# A comparison of effective hole masses among crystals of three elements

The following table summarises calculated effective hole masses for 15 crystals of three elements, obtained with PBE in GPAW. The crystal structures used here had been relaxed beforehand with PBEsol. The mean atomic mass listed in the table is obtained from the formula, not from the calculations.

| crystal | mean atomic mass (u) | hole mass (mₑ) |
|---|---|---|
| PdPtAs4 (C2) | 100.20 | 0.8 |
| PdPtAs4 (P-1) | 100.20 | 0.8 |
| NaBiSe2 (R3m) | 97.48 | 0.4 |
| LaLuO3 (P3m1) | 72.38 | 1.2 |
| LuYO3 (P-3m1) | 62.37 | 1.2 |
| Hf2GeO6 (C2) | 58.40 | 4.0 |
| ZnBeSe2 (R3m) | 58.08 | 0.3 |
| KBeSb (P6_3/mmc) | 56.62 | 0.3 |
| LaYO3 (P-3m1) | 55.16 | 8.2 |
| Ga6AsP5 (Cm) | 54.01 | 0.2 |
| ScInN2 (Cm) | 46.95 | 0.5 |
| ScInO3 (R32) | 41.55 | 1.5 |
| HfSi3C4 (P3m1) | 38.85 | 0.4 |
| SnSiO4 (Pmn2_1) | 35.13 | 1.6 |
| HfSi4C5 (I-4) | 35.09 | 1.3 |

Comparing the mean atomic mass with the effective hole mass across the table reveals no clear trend.